Comparison of crystals of space group Cm by calculated band gaps

For 14 crystals of space group Cm, the band gaps were calculated with PBE0 using VASP, and the results are given in the table. The calculations were carried out on structures that had already been relaxed with PBE. The mean atomic mass listed in the table is obtained from the formula alone, not from the calculations.

\begin{tabular}{lrr}
\hline
crystal & mean atomic mass (u) & band gap (eV) \\
\hline
Zn3Hg2Te3Se2 & 113.8 & 0.850 \\
Cs4Sb3As3 & 112.2 & 1.480 \\
Ga6SbAsP4 & 61.6 & 1.636 \\
Zn3HgTe2SeS & 95.4 & 1.816 \\
Al3SbAs2 & 58.8 & 2.067 \\
Al6SbAsP4 & 40.2 & 2.078 \\
AlIn2BN4 & 40.4 & 2.321 \\
Ti2Tl2AsPSe10 & 87.5 & 2.342 \\
AlInP2 & 50.9 & 2.994 \\
TiSiN2O & 24.0 & 4.143 \\
KZrTiBiO6 & 48.3 & 5.033 \\
NaZrTiBiO6 & 46.7 & 5.122 \\
LiZrTiBiO6 & 45.1 & 5.144 \\
Sc2SiGeO7 & 27.5 & 7.130 \\
\hline
\end{tabular}

The band gap is largest for Sc2SiGeO7 (7.130 eV) and smallest for Zn3Hg2Te3Se2 (0.850 eV). Crystals with a higher mean atomic mass tend to have a smaller band gap. An exception to this tendency is provided by KZrTiBiO6 and Al6SbAsP4: KZrTiBiO6 has the higher mean atomic mass of the two (48.3 u against 40.2 u), yet its band gap (5.033 eV) is larger than that of Al6SbAsP4 (2.078 eV). A steady decline in the band gap is observed when a single element is replaced by its heavier group homologues (LiZrTiBiO6 5.144 eV, NaZrTiBiO6 5.122 eV, KZrTiBiO6 5.033 eV). The 5 crystals that contain oxygen have a mean band gap of 5.314 eV, compared with 1.954 eV for the remaining crystals.